Below are 19 crystals that contain oxygen with their volume per atom and minimum direct gap, each calculated with r2SCAN+D3(BJ) using the unnamed code.

```
crystal	volume per atom (Å³)	minimum direct gap (eV)
Al2O3 (R-3c)	8.42	7.25
HfSiO4 (I4_1/amd)	10.71	6.40
CaMgC2O6 (R-3)	10.53	6.26
MgO (rock salt)	9.15	5.84
Ca2SiO4 (I4/mmm)	10.45	5.72
Sr2SiO4 (I4/mmm)	11.86	5.16
CaCdC2O6 (R-3)	11.75	5.11
Al2O3 (Cmc2_1)	13.00	5.02
ZrO2 (P4_2/nmc)	11.19	4.72
La2O3 (P-3m1)	16.26	4.35
FeC5O5 (C2/c)	15.04	3.91
Y3NbO7 (Cmcm)	12.92	3.42
H8C9O (P2_1/c)	8.75	2.95
TiO2 (I4_1/amd)	11.31	2.88
CaTiO3 (I4/mcm)	11.07	2.78
GeO2 (rutile)	9.24	2.60
H2C11OF4 (P-1)	10.50	2.15
Li3AlGa2O6 (Cm)	10.32	1.81
H3Se2C4NO (P-1)	13.06	0.88
```

In this table there is no clear relation between the minimum direct gap and the volume per atom. The minimum direct gap spans from 0.88 eV for H3Se2C4NO to 7.25 eV for Al2O3 (R-3c). Taking only the 3 crystals that contain hydrogen, the mean minimum direct gap is 1.99 eV. The remaining crystals average 4.58 eV.

One caution: calculations of this type do not show which of these crystals can be made, and some of them exist only on paper.